# Crystals that contain hafnium compared by elastic constant C11, shear modulus and density

The table below gathers 7 crystals that contain hafnium and gives their elastic constant C11, shear modulus and density, all calculated with PBE+D3(BJ) in VASP.

```
crystal          C11 (GPa)  shear modulus (GPa)  density (g/cm³)
HfCdBr6 (R3)          28.3                    7              5.1
Hf2Se3S (P3m1)       127.6                   27              7.4
Hf3Se5S (P3m1)       125.8                   27              7.5
ZrHfSeS3 (P3m1)      135.7                   28              5.5
Hf3SeS5 (R3)         140.9                   28              6.5
HfO2 (P6_3mc)        379.5                   54              8.8
HfSiO (P4/nmm)       328.2                  119              9.6
```

As a rule, crystals with a higher shear modulus here also have a higher density, though the pattern is not without exceptions. Not every crystal follows suit. Although ZrHfSeS3 exceeds Hf2Se3S in shear modulus, with 28 GPa against 27 GPa, its density of 5.5 g/cm³ is lower than that of Hf2Se3S, which is 7.4 g/cm³. Likewise, the shear modulus of Hf3SeS5 is higher than that of Hf3Se5S, 28 GPa against 27 GPa, and still its density is lower, with 6.5 g/cm³ for Hf3SeS5 compared with 7.5 g/cm³ for Hf3Se5S. HfCdBr6 has the lowest density in the table (5.1 g/cm³), and HfSiO the highest (9.6 g/cm³).